The values of surface energy and ionisation energy shown here for 6 films that contain magnesium were obtained from calculations with PBE, run in ABINIT 10.8.3.

```
crystal          crystal structure    film  surface energy (J/m²)  ionisation energy (eV)
MgO(110)                 rock salt  10.5 Å                  2.165                   4.672
MgTe(10-10)               wurtzite  12.0 Å                  0.283                   5.811
MgAlGaO4(11-20)                R3m   6.3 Å                  0.700                   6.130
MgZnF4(100)                P-42_1m   7.1 Å                  0.515                   8.863
Mg2AsI(11-20)                  R3m   6.7 Å                  0.316                   4.927
CaMgF4(010)                   Cmmm   3.6 Å                  0.658                   6.777
```

No clear connection between surface energy and ionisation energy can be seen among these crystals.